Data set on crystals that contain antimony: formation energy and maximum zone-centre phonon frequency without LO shift

Calculated values of formation energy and maximum zone-centre phonon frequency without LO shift are given for 11 crystals that contain antimony. All calculations were carried out in MACE 0.3.16 at the MACE-MPA-0+D3(BJ) level.

```
crystal	structure	formation energy (eV/atom)	max. phonon at Γ, no LO shift (cm⁻¹)
GaIn3Sb4	Pm	-0.0582	203
GaInSb2	P3m1	-0.0660	204
In5Sb2As3	R3m	-0.1035	213
Al4Sb3As	P-43m	-0.1487	316
AgBiSbI	R3m	-0.1968	127
Al6SbAs5	P3m1	-0.3527	376
NbFeSb	half-Heusler	-0.4082	237
Sb4S3O3	C2	-0.8513	575
TaAg3Sb2O9	P-3m1	-1.4389	857
Li3SbO4	P-43m	-1.5786	766
Ca2InSbO6	P4/mmm	-2.2073	789
```

- The formation energies range from -2.2073 eV/atom for Ca2InSbO6 to -0.0582 eV/atom for GaIn3Sb4.
- The maximum zone-centre phonon frequencies without LO shift roughly run against the formation energies, with the lower maximum zone-centre phonon frequencies without LO shift found mostly among the crystals of higher formation energy.
- This does not hold for GaInSb2 compared with AgBiSbI. With a higher formation energy, -0.0660 eV/atom versus -0.1968 eV/atom, GaInSb2 nonetheless has a higher maximum zone-centre phonon frequency without LO shift, 204 cm⁻¹ versus 127 cm⁻¹.